### Calculated effective hole mass, band gap and effective electron mass of crystals that contain magnesium

The table brings together 10 crystals that contain magnesium and their effective hole mass, band gap and effective electron mass, every figure the result of a calculation with LDA, run in SIESTA. The structures used here come from an earlier relaxation with HSE06, a different method from the one used for the values.

| crystal | hole mass (mₑ) | band gap (eV) | electron mass (mₑ) |
|---|---|---|---|
| MgCN2 (R-3m) | 1.225 | 3.7 | 0.9 |
| CaMg2S3 (P-3m1) | 0.488 | 2.6 | 0.5 |
| KMg4As2P (P4/mmm) | 0.632 | 1.2 | 0.4 |
| CaMg2Se3 (P-3m1) | 0.365 | 2.3 | 0.4 |
| MgAlNO (Pmc2_1) | 1.394 | 2.9 | 0.3 |
| Mg2AlAgS4 (Ama2) | 0.687 | 1.4 | 0.2 |
| MgZnSe2 (R3m) | 0.332 | 1.6 | 0.1 |
| Mg3Hg2Se5 (I-4m2) | 0.283 | 0.6 | 0.1 |
| MgSnAsP (I2_12_12_1) | 0.188 | 0.8 | 0.1 |
| MgSnSbP (I2_12_12_1) | 0.130 | 0.4 | 0.1 |

A larger effective hole mass tends to go with a larger band gap in this table. The comparison of KMg4As2P with CaMg2Se3 goes against the trend. With 0.632 mₑ to 0.365 mₑ, KMg4As2P has the larger effective hole mass, but with 1.2 eV to 2.3 eV, its band gap is the smaller of the two. Of all the crystals here, MgAlNO has the largest effective hole mass, at 1.394 mₑ, and MgSnSbP the smallest effective hole mass, at 0.130 mₑ. Measured band gaps are usually larger than those that LDA predicts.